The table below lists the calculated defect formation energy and density of states near the Fermi level of 17 point defects in crystals that contain hafnium. All values were obtained with PBEsol in Quantum ESPRESSO.

```
crystal    crystal structure                                                                                defect  defect formation energy (eV)  DOS within 0.4 eV of the Fermi level (states/eV per atom)
ZrHf                    R-3m                                                          Hf vacancy, cell of 31 atoms                          2.21                                                      1.400
Zr3Hf4Sn                Pmm2                                            Zr vacancy (site 3 of 3), cell of 31 atoms                          1.85                                                      1.028
HfNi4As2            P4_2/mnm                                                   Ni-on-Hf antisite, cell of 28 atoms                          2.56                                                      0.697
HfTiCuSb3               Pmm2                                                      H interstitial, cell of 25 atoms                         -0.59                                                      0.559
ZrHfSi2               Pmn2_1                                                          Zr vacancy, cell of 31 atoms                          4.12                                                      0.369
Zr2HfN3               I4/mmm                                   N vacancy (next to 4 Hf and 2 Zr), cell of 29 atoms                          3.59                                                      0.332
Hf4AlGaN2              P-6m2                                                   Ga-on-Al antisite, cell of 32 atoms                         -0.19                                                      0.320
ZrHf4N5                  R3m                                            Hf vacancy (site 1 of 4), cell of 29 atoms                          3.34                                                      0.302
HfTa2C3                P-3m1                                                   Ta-on-Hf antisite, cell of 24 atoms                          0.85                                                      0.296
HfNb3N4                 Imm2                                            Nb vacancy (site 1 of 2), cell of 31 atoms                          1.55                                                      0.279
Zr2Hf2CN3              P-6m2                                                     N-on-C antisite, cell of 32 atoms                         -2.36                                                      0.278
HfNbCN                 P-6m2                                                           N vacancy, cell of 31 atoms                          3.11                                                      0.261
ZrHfN2                 P-3m1                                                   Zr-on-Hf antisite, cell of 32 atoms                          0.00                                                      0.256
CaHfAs2                 R-3m                Ca vacancy, −0.5% biaxial strain in the (0001) plane, cell of 27 atoms                          4.07                                                      0.248
HfTi2CN2                P3m1  Ti vacancy (next to 6 N), +2.4% biaxial strain in the (0001) plane, cell of 23 atoms                          4.29                                                      0.229
Hf2CN                   R-3m                                                     C-on-N antisite, cell of 28 atoms                          1.92                                                      0.215
ZrHfC2                  R-3m                                            C vacancy (next to 6 Zr), cell of 31 atoms                          1.32                                                      0.204
```

Knowing the density of states near the Fermi level of one of these crystals says little about its defect formation energy. The highest defect formation energy in the table belongs to the Ti vacancy in HfTi2CN2 (4.29 eV), the lowest to the N-on-C antisite in Zr2Hf2CN3 (-2.36 eV). Similar densities of states near the Fermi level of 0.279 states/eV per atom and 0.278 states/eV per atom conceal a clear difference in defect formation energy between the Nb vacancy in HfNb3N4 and the N-on-C antisite in Zr2Hf2CN3: 1.55 eV compared with -2.36 eV.

These energies describe neutral defects, where atoms are exchanged with the pure elements.